Tabulated Debye temperature, Young's modulus and Poisson's ratio of crystals of space group R3

The table below lists the Debye temperature, Young's modulus and Poisson's ratio of 11 crystals of space group R3, calculated with PBE in VASP 6.6.1.

```
crystal	elastic Debye temperature (K)	Young's modulus (GPa)	Poisson's ratio
Al3InO6	725.92	277	0.270
Mg2TiGeO6	680.47	218	0.279
Mg2ZrGeO6	596.99	192	0.285
ScAl2BiO6	565.80	224	0.258
Mg2HfGeO6	542.96	204	0.280
Li2NbPO6	511.60	111	0.296
Zr3Si3N8	508.47	150	0.333
CaCdSn2O6	404.09	131	0.323
LaScAlBiO6	399.85	137	0.317
KNaSb2O6	339.45	70	0.230
AlGaIn2S6	316.15	76	0.341
```

Of all entries, Al3InO6 shows the highest Young's modulus and KNaSb2O6 the lowest, with values of 277 GPa and 70 GPa. A crystal with a higher Young's modulus usually also has a higher Debye temperature, with some exceptions. One counterexample is LaScAlBiO6, whose Young's modulus of 137 GPa is higher than that of Li2NbPO6 (111 GPa). Its Debye temperature of 399.85 K is nevertheless lower than the 511.60 K found for Li2NbPO6. The mean Young's modulus is 205 GPa among the 3 crystals that contain germanium and 147 GPa among the others.